This data set lists the Drude plasma energy, minimum optical phonon frequency and c-axis product of resistivity and mean free path of 15 crystals of two elements, all calculated with PBEsol in VASP.

\begin{tabular}{lrrrr}
\hline
crystal & structure & Drude plasma energy (eV) & min. optical phonon at Γ (cm⁻¹) & c-axis product of resistivity and mean free path (×10⁻¹⁶ Ω m²) \\
\hline
NbMo3 & R-3m & 7.6 & 162 & 7.58 \\
Ag3Pd & I4/mmm & 7.3 & 127 & 9.28 \\
In3Ag2 & P-3m1 & 7.5 & 52 & 9.55 \\
VGa2 & P6/mmm & 3.8 & 79 & 9.13 \\
Ti2Cu & I4/mmm & 3.6 & 172 & 15.29 \\
Ta2Re3 & R-3m & 6.4 & 139 & 9.17 \\
CuIr & P-3m1 & 6.3 & 78 & 7.83 \\
Co2Cu & CdI2 type & 6.3 & 106 & 9.20 \\
BaAu2 & P6/mmm & 4.2 & 50 & 36.08 \\
Ti2Zn & P6\_3/mmc & 3.5 & 41 & 5.78 \\
TiAl & WC type & 4.7 & 183 & 11.95 \\
In2Pd & P4/mmm & 6.9 & 69 & 9.60 \\
TaNi2 & I4/mmm & 4.2 & 176 & 14.91 \\
Ni2Pd & I4/mmm & 6.6 & 153 & 5.49 \\
MnPd & P4/mmm & 6.1 & 199 & 7.08 \\
\hline
\end{tabular}

Knowing the minimum optical phonon frequency of a crystal in this set does not tell you much about its c-axis product of resistivity and mean free path. The highest minimum optical phonon frequency in the table belongs to MnPd, at 199 cm⁻¹. The lowest belongs to Ti2Zn, at 41 cm⁻¹.